How films that contain germanium compare in work function and density of states near the Fermi level

The table below lists the work function and density of states near the Fermi level of 10 films that contain germanium, all calculated with optB88-vdW in VASP. Before these calculations, PBEsol relaxes the crystal structures.

\begin{tabular}{lrrrr}
\hline
crystal & crystal structure & film & work function (eV) & DOS within 0.2 eV of the Fermi level (states/eV per atom) \\
\hline
NiPtSiGe(110) & P4mm & 9.4 Å & 4.9 & 0.252 \\
PdPtGe2(010) & Pmc2\_1 & 18.4 Å & 5.0 & 0.434 \\
TiSiGe(110) & F222 & 6.3 Å & 4.8 & 0.484 \\
TiPdGe(10-10) & P-62m & 15.1 Å & 4.7 & 0.768 \\
CuIrGe2(010) & Pnnm & 9.8 Å & 4.7 & 0.557 \\
NiGe(001) & Pnma & 8.6 Å & 4.7 & 0.499 \\
SiGePbC(11-20) & P3m1 & 5.7 Å & 5.0 & 0.399 \\
PtIrSiGe(100) & Pmn2\_1 & 7.2 Å & 5.1 & 0.531 \\
GeSb(001) & rock salt & 14.3 Å & 4.5 & 0.468 \\
Ni2SiGe(010) & Pmc2\_1 & 16.9 Å & 4.6 & 0.421 \\
\hline
\end{tabular}

The highest density of states near the Fermi level belongs to TiPdGe(10-10) (0.768 states/eV per atom) and the lowest to NiPtSiGe(110) (0.252 states/eV per atom). The densities of states near the Fermi level scatter without a clear trend when we order the crystals by work function.